The table below gives the elastic constant C44 and elastic constant C11 of 17 crystals that contain gallium, which I calculated with PET-OMat-S in UPET.

```
crystal,C44 (GPa),C11 (GPa)
CaGaCuP2 (I-4m2),4,151
GaTlBi2 (P3m1),11,47
YGaN2 (R3m),22,159
GaIn2As2N (P3m1),22,102
Al2GaSbAs2 (P3m1),29,103
GaAuO2 (R-3m),30,223
LiGaS2 (I-42d),35,65
Al3Ga2As4P (R3m),36,129
ScGaAu (P6_3mc),37,187
GaCo2NiN (P4/mmm),41,346
ZrGaIr4 (F-43m),45,261
GaCu2Ag (F-43m),54,105
Y2ScGaN4 (R-3m),66,301
TiGaAu (half-Heusler),67,160
Sc2AlGa2N5 (R3m),88,399
Cr4GaIn (P4/nmm),89,222
Ga2InN3 (I-4m2),114,280
```

Where the elastic constant C44 is higher, the elastic constant C11 tends to be higher too. GaCu2Ag goes against this. Its elastic constant C44 is higher than that of GaAuO2 (54 GPa against 30 GPa), yet its elastic constant C11 is lower (105 GPa against 223 GPa).

I see the same kind of exception when comparing LiGaS2 with CaGaCuP2. The elastic constant C44 of LiGaS2 is higher, 35 GPa against 4 GPa, yet the elastic constant C11 of LiGaS2 is lower, 65 GPa against 151 GPa for CaGaCuP2. I find a mean elastic constant C44 of 75 GPa for the 3 crystals that contain indium and of 40 GPa for the remainder. With elastic constant C44 values of 88 GPa and 89 GPa, Sc2AlGa2N5 and Cr4GaIn are almost equal in this respect, yet their elastic constant C11 differs clearly: 399 GPa against 222 GPa. Whether all of these crystals can be made is not something these calculations show. Some of them exist only on paper.